Crystals that contain indium and their calculated density and density of states near the Fermi level

In this exercise we examine 10 crystals that contain indium. The table reports their density and density of states near the Fermi level, each calculated with vdW-DF-C09 as implemented in SIESTA 5.4.2.

| crystal | density (g/cm³) | DOS within 0.2 eV of the Fermi level (states/eV per atom) |
|---|---|---|
| InPt3 (Cu3Au type) | 18.05 | 0.76 |
| In2Te3 (R-3m) | 6.64 | 0.28 |
| InAg7AuSn (Pm) | 10.79 | 0.30 |
| In2NiCuAg4 (Pmm2) | 9.85 | 0.39 |
| GaIn3SbN3 (Pm) | 6.24 | 0.21 |
| InBSbN (P3m1) | 6.19 | 0.13 |
| In2Ge2Te4S (R3m) | 6.05 | 0.28 |
| InPN2 (P3m1) | 5.16 | 0.21 |
| In8AuPd (C222) | 8.41 | 0.44 |
| InNi2Sn (Heusler) | 9.46 | 0.32 |

Of the crystals in the table, InPt3 has the highest density, at 18.05 g/cm³, and InPN2 the lowest, at 5.16 g/cm³. In most cases, the crystals whose density is higher are also those whose density of states near the Fermi level is higher. Consider, as a counterexample, InAg7AuSn and In8AuPd. The density is 10.79 g/cm³ for InAg7AuSn and 8.41 g/cm³ for In8AuPd, whereas the density of states near the Fermi level is 0.30 states/eV per atom and 0.44 states/eV per atom, so the density of states near the Fermi level of InAg7AuSn is lower despite its higher density. A second exception is found in GaIn3SbN3 and In2Ge2Te4S: GaIn3SbN3 has the higher density (6.24 g/cm³ against 6.05 g/cm³), yet its density of states near the Fermi level of 0.21 states/eV per atom is lower than that of In2Ge2Te4S, which is 0.28 states/eV per atom. If we separate the 3 crystals that contain nitrogen from the rest, we find a mean density of 5.86 g/cm³ for them and of 9.89 g/cm³ for the others.